# Point defects in crystals that contain zinc, calculated density of states near the Fermi level and defect formation energy

The density of states near the Fermi level and defect formation energy given here for 11 point defects in crystals that contain zinc come from PBE calculations in VASP.

```
crystal     crystal structure                                                                 defect  DOS within 0.4 eV of the Fermi level (states/eV per atom)  defect formation energy (eV)
ZnAg                CsCl type                                       B interstitial, cell of 33 atoms                                                       0.26                           2.5
ZnAl4Pd                  I222  Pd vacancy, −1.2% biaxial strain in the (100) plane, cell of 23 atoms                                                       0.36                           2.1
Ti2Zn                  I4/mmm                                           Ti vacancy, cell of 26 atoms                                                       0.97                           1.9
BaSrZn2Ge2              P-6m2                                      Ge interstitial, cell of 25 atoms                                                       0.36                           1.2
ZnNiCu2                P4/mmm                                           Cu vacancy, cell of 31 atoms                                                       0.34                           1.1
LiZn2Ru               Heusler                                    Ru-on-Li antisite, cell of 32 atoms                                                       0.63                           0.9
Zn2AlNi3               P4/mmm                                    Zn-on-Al antisite, cell of 24 atoms                                                       0.46                           0.9
ZnSnAsP                   R3m                                     Zn-on-P antisite, cell of 28 atoms                                                       0.18                           0.8
Mn2ZnSe4               spinel                                    Mn-on-Zn antisite, cell of 28 atoms                                                       0.48                           0.5
Mg2ZnAg               Heusler                                    Mg-on-Zn antisite, cell of 32 atoms                                                       0.28                           0.2
ZnAu                CsCl type                                           Zn vacancy, cell of 31 atoms                                                       0.26                           0.1
```

The Ti vacancy in Ti2Zn has the highest density of states near the Fermi level in the table (0.97 states/eV per atom), the Zn-on-P antisite in ZnSnAsP the lowest density of states near the Fermi level (0.18 states/eV per atom). Across these crystals, defect formation energy and density of states near the Fermi level vary without a clear connection.

All defects are neutral. Their energies are for atoms exchanged with the pure elements.